Log entry: outward shift of the neighbours, defect formation energy and maximum shift of a host atom of point defects in crystals that contain tellurium

For 9 point defects in crystals that contain tellurium we now have outward shift of the neighbours, defect formation energy and maximum shift of a host atom, calculated at the PET-OMat-S level in UPET. They are all in the table.

| crystal | crystal structure | defect | mean outward shift of neighbours (Å) | defect formation energy (eV) | max. shift of a host atom (Å) |
|---|---|---|---|---|---|
| Mg3Te2Se | I-4m2 | Mg vacancy (next to 2 Se and 2 Te), cell of 29 atoms | -0.24 | 3.90 | 0.691 |
| Zn2TeSe | P3m1 | Te vacancy (site 2 of 2), cell of 31 atoms | -0.09 | 2.79 | 1.194 |
| Te | P3_121 | Te vacancy, cell of 26 atoms | -0.06 | 0.69 | 0.338 |
| ThSbTe | P4/nmm | Th vacancy, cell of 23 atoms | 0.00 | 1.90 | 0.080 |
| PdTe2 | Pa-3 | Te vacancy, cell of 23 atoms | 0.06 | 0.86 | 0.156 |
| HfTe2 | – | Te-on-Hf antisite, sheet, cell of 36 atoms | 0.08 | 4.34 | 0.113 |
| Ag3BiTe4 | C2/m | Bi-on-Ag antisite (site 2 of 2), cell of 24 atoms | 0.11 | -0.24 | 0.398 |
| ZnCdTeSe | P3m1 | Cd-on-Te antisite, cell of 36 atoms | 0.13 | 2.98 | 0.175 |
| GaTe | – | Te-on-Ga antisite, sheet, cell of 36 atoms | 0.31 | 2.72 | 0.795 |

Sorting by defect formation energy leaves the outward shift of the neighbours column without any clear trend. The defect formation energy of the Te-on-Hf antisite in HfTe2 is highest in the table at 4.34 eV, while that of the Bi-on-Ag antisite in Ag3BiTe4 is lowest at -0.24 eV. Mean defect formation energy: 3.22 eV for the 3 crystals that contain selenium, 1.71 eV for all others.

All defects here are neutral. Their energies refer to atoms exchanged with the pure elements.